### Computed outward shift of the neighbours, maximum shift of a host atom and defect formation energy for a set of point defects in crystals that contain arsenic

We begin with a table of 13 point defects in crystals that contain arsenic. It shows the outward shift of the neighbours, maximum shift of a host atom and defect formation energy of each crystal, calculated in MACE 0.3.16 with MACE-MPA-0.

| crystal | crystal structure | defect | mean outward shift of neighbours (Å) | max. shift of a host atom (Å) | defect formation energy (eV) |
|---|---|---|---|---|---|
| Al4SbAs3 | Cm | Al vacancy (site 2 of 4), +1.2% biaxial strain in the (10-10) plane, cell of 31 atoms | -0.18 | 0.19 | 3.3 |
| CaIn2As2 | P6_3/mmc | In-on-Ca antisite, cell of 30 atoms | -0.01 | 0.03 | 2.6 |
| Al3GaSbAs2P | Pm | Al vacancy (next to 3 As and 1 Sb), cell of 31 atoms | -0.32 | 0.87 | 2.2 |
| Al6SbAs5 | P3m1 | As vacancy (site 2 of 5), cell of 47 atoms | -0.41 | 0.50 | 3.3 |
| Ta2AsP | Imm2 | P-on-As antisite, cell of 36 atoms | -0.05 | 0.05 | -0.7 |
| RuSbAs | Pmn2_1 | Sb vacancy, −1% biaxial strain in the (010) plane, cell of 23 atoms | 0.12 | 0.18 | 2.3 |
| Al5As2P3 | R3m | P-on-As antisite (site 2 of 2), cell of 30 atoms | -0.07 | 0.08 | -0.4 |
| AlIn4AsP4 | R3m | Al-on-In antisite (site 3 of 4), cell of 30 atoms | -0.15 | 0.18 | -0.7 |
| Al3SbAsP | P3m1 | As-on-P antisite, cell of 24 atoms | 0.06 | 0.09 | 0.1 |
| Ga5As2P3 | R3m | As vacancy (site 1 of 2), cell of 29 atoms | -0.42 | 0.44 | 2.5 |
| TaAsO5 | P4/nmm | Ta vacancy, cell of 27 atoms | -0.01 | 0.14 | 18.2 |
| GaInAsN | R3m | Ga-on-As antisite, cell of 28 atoms | -0.01 | 0.08 | 1.3 |
| AlGa7As8 | Cm | Ga vacancy (site 1 of 5), cell of 31 atoms | -0.25 | 0.26 | 2.5 |

When we compare outward shift of the neighbours and maximum shift of a host atom, we find that they tend to move in opposite directions: a larger outward shift of the neighbours mostly goes with a smaller maximum shift of a host atom. The tendency does not hold for every pair. Compare the Sb vacancy in RuSbAs and the P-on-As antisite in Ta2AsP: the Sb vacancy in RuSbAs has the larger outward shift of the neighbours (0.12 Å against -0.05 Å), while its maximum shift of a host atom is larger (0.18 Å against 0.05 Å). All defects in this section are neutral. Their energies are given for atoms exchanged with the pure elements.